### Lattice parameter a and maximum atomic spin moment for a set of crystals of space group I-4m2 that contain arsenic

For 6 crystals of space group I-4m2 that contain arsenic, we calculated the lattice parameter a and maximum atomic spin moment with PBEsol in the unnamed code, and the results are collected in the table below.

| crystal | a (Å) | max. spin moment of an atom (μB) |
|---|---|---|
| Ba2Mn3As2O2 | 4.0555 | 3.458 |
| EuMnCoAs2 | 3.9296 | 6.670 |
| KMnRuAs2 | 3.8426 | 2.497 |
| GaCu4AsO8 | 5.5702 | 0.535 |
| KMnCoAs2 | 3.7750 | 2.058 |
| KMnIrAs2 | 3.8653 | 2.270 |

Comparing the maximum atomic spin moment with the lattice parameter a across the table reveals no clear trend. Among the crystals listed, the largest maximum atomic spin moment is found for EuMnCoAs2, at 6.670 μB, while GaCu4AsO8 has the smallest, at 0.535 μB.